### Table of band gap and volume per atom for crystals that contain silicon

I computed the band gap and volume per atom of 12 crystals that contain silicon at the PBE+D3(BJ) level with VASP 6.6.1, and the table below summarizes the values. Measured band gaps are usually larger than those obtained with PBE+D3(BJ).

| crystal | band gap (eV) | volume per atom (Å³) |
|---|---|---|
| MgSiO3 (R-3) | 6.095 | 8.835 |
| Mg2SiO4 (spinel) | 5.024 | 9.416 |
| CuSiN2 (P-6m2) | 0.000 | 10.692 |
| SiGeO4 (P2_1) | 4.046 | 14.208 |
| K2ZnSiH8 (P3m1) | 2.288 | 17.227 |
| Si3P4 (I-43d) | 0.000 | 17.838 |
| SiSeS (Ima2) | 2.004 | 25.475 |
| SiSe2 (P2_1/c) | 1.986 | 25.724 |
| SiPbAsP (R3m) | 0.413 | 27.264 |
| Si2Bi2O (I4/mmm) | 0.000 | 29.770 |
| SiGeBi2Cl2 (Pmm2) | 0.000 | 30.247 |
| SiGeSb2 (R3m) | 0.000 | 31.291 |

In general, the volume per atom is smaller where the band gap is larger, though not in every case. For SiSeS and CuSiN2, the trend is reversed: SiSeS has the larger band gap of the two (2.004 eV and 0.000 eV), but the volume per atom of SiSeS (25.475 Å³) is larger than that of CuSiN2 (10.692 Å³). I obtain the largest volume per atom for SiGeSb2, with 31.291 Å³, and the smallest for MgSiO3, with 8.835 Å³.